For 15 selenium vacancies in crystals that contain sulfur, the table shows the outward shift of the neighbours, maximum shift of a host atom and gap between filled and empty levels. These were obtained from LDA calculations in CP2K 2026.2.

<table>
<tr><th>crystal</th><th>crystal structure</th><th>defect</th><th>mean outward shift of neighbours (Å)</th><th>max. shift of a host atom (Å)</th><th>gap between filled and empty levels (eV)</th></tr>
<tr><td>Ge3TeSeS</td><td>Cm</td><td>Se vacancy, cell of 23 atoms</td><td>−0.2</td><td>0.555</td><td>0.19</td></tr>
<tr><td>Pb4SeS3</td><td>Pm-3m</td><td>Se vacancy, cell of 31 atoms</td><td>−0.1</td><td>0.123</td><td>0.00</td></tr>
<tr><td>In4TeSe2S</td><td>P3m1</td><td>Se vacancy (site 1 of 2), cell of 31 atoms</td><td>−0.2</td><td>0.241</td><td>0.24</td></tr>
<tr><td>Pb4TeSeS2</td><td>C2/m</td><td>Se vacancy, cell of 31 atoms</td><td>−0.1</td><td>0.139</td><td>0.21</td></tr>
<tr><td>Zn2SeS</td><td>P-4m2</td><td>Se vacancy, cell of 31 atoms</td><td>−0.2</td><td>0.674</td><td>1.94</td></tr>
<tr><td>ZnCd2SeS2</td><td>I-4m2</td><td>Se vacancy, cell of 29 atoms</td><td>−0.5</td><td>0.543</td><td>1.12</td></tr>
<tr><td>Sb2TeSeS</td><td>R3m</td><td>Se vacancy, cell of 34 atoms</td><td>−0.1</td><td>0.238</td><td>0.09</td></tr>
<tr><td>Ga2SeS</td><td>P6_3mc</td><td>Se vacancy, −1.5% biaxial strain in the (0001) plane, cell of 31 atoms</td><td>−0.2</td><td>0.208</td><td>0.39</td></tr>
<tr><td>Ge2SeS</td><td>–</td><td>Se vacancy, sheet, cell of 31 atoms</td><td>−0.4</td><td>0.600</td><td>0.81</td></tr>
<tr><td>Sn2SeS3</td><td>P3m1</td><td>Se vacancy, cell of 23 atoms</td><td>0.0</td><td>0.508</td><td>0.00</td></tr>
<tr><td>TiSnSeS3</td><td>P3m1</td><td>Se vacancy, cell of 23 atoms</td><td>0.0</td><td>0.461</td><td>0.00</td></tr>
<tr><td>Cd6Se5S</td><td>Cm</td><td>Se vacancy (site 5 of 5), cell of 23 atoms</td><td>−0.3</td><td>0.840</td><td>0.95</td></tr>
<tr><td>Ga3InSe3S</td><td>P3m1</td><td>Se vacancy (site 1 of 3), cell of 31 atoms</td><td>−0.3</td><td>0.278</td><td>0.41</td></tr>
<tr><td>Hg2SeS</td><td>P-4m2</td><td>Se vacancy, cell of 31 atoms</td><td>−0.2</td><td>0.841</td><td>0.36</td></tr>
<tr><td>Pb2SeS</td><td>R-3m</td><td>Se vacancy, cell of 27 atoms</td><td>−0.1</td><td>0.100</td><td>0.30</td></tr>
</table>

The table shows an inverse link. A larger outward shift of the neighbours mostly comes with a smaller gap between filled and empty levels. The tendency fails for the Se vacancy in Zn2SeS and the Se vacancy in Ga3InSe3S. Of the two, the Se vacancy in Zn2SeS has the larger outward shift of the neighbours, with −0.2 Å against −0.3 Å. But the gap between filled and empty levels of the Se vacancy in Zn2SeS is larger: 1.94 eV against 0.41 eV.